The values below are minimum direct gaps of 12 crystals that contain carbon, computed with HSE06@PBE as implemented in GPAW. A prior relaxation with PBE provided the crystal structures for these calculations. Values of mean atomic mass follow from each formula and are not outputs of the calculations.

```
crystal          mean atomic mass (u)  minimum direct gap (eV)
MgC2 (I4/mmm)                   16.11                      4.8
Si2CN4 (Aea2)                   17.74                      5.8
SnCO4 (Cc)                      32.45                      3.5
Sn3CO8 (P3m1)                   41.34                      1.7
BaC2 (I4/mmm)                   53.78                      3.4
Al2CS (R3m)                     24.51                      2.8
MgAl2C2 (P-3m1)                 20.46                      3.8
MgCdC2O6 (R-3)                  25.67                      6.1
CaC2 (I4/mmm)                   21.37                      3.8
SiSnC2 (I-42d)                  42.70                      2.1
SrC2 (I4/mmm)                   37.21                      3.8
HfSiC2 (R3m)                    57.65                      2.1
```

As a tendency, mean atomic mass and minimum direct gap move in opposite directions across these crystals. The tendency does not hold for MgCdC2O6 and MgAl2C2. With 25.67 u against 20.46 u, MgCdC2O6 leads in mean atomic mass, while its minimum direct gap of 6.1 eV is larger than the 3.8 eV of MgAl2C2. The largest minimum direct gap in the table belongs to MgCdC2O6 (6.1 eV), the smallest to Sn3CO8 (1.7 eV). The 3 crystals that contain magnesium have a mean minimum direct gap of 4.9 eV, the others a mean of 3.2 eV.